## Table of Young's modulus and volume per atom for crystals of two elements

For 9 crystals of two elements I calculated the Young's modulus and volume per atom with PET-OMAD-S+D3(BJ), using UPET, and collected the results below.

| crystal | structure | Young's modulus (GPa) | volume per atom (Å³) |
|---|---|---|---|
| BN | zinc blende | 786 | 5.79 |
| AlN | rock salt | 547 | 8.10 |
| AlN | NiAs type | 485 | 8.30 |
| OsAs2 | Pnnm | 291 | 16.38 |
| FeAs2 | Pnnm | 220 | 14.28 |
| GaP | zinc blende | 116 | 19.55 |
| InP | zinc blende | 82 | 24.69 |
| SrSe | rock salt | 74 | 28.53 |
| CaCl2 | fluorite | 42 | 23.35 |

On the whole, Young's modulus goes down as volume per atom goes up: where the volume per atom is larger, the Young's modulus tends to be lower. This does not hold for OsAs2 and FeAs2, though: the volume per atom of OsAs2 is larger (16.38 Å³ compared with 14.28 Å³), yet its Young's modulus is higher than that of FeAs2 (291 GPa compared with 220 GPa). Averaged over the 3 crystals that contain nitrogen, the Young's modulus is 606 GPa. For the rest it is 138 GPa.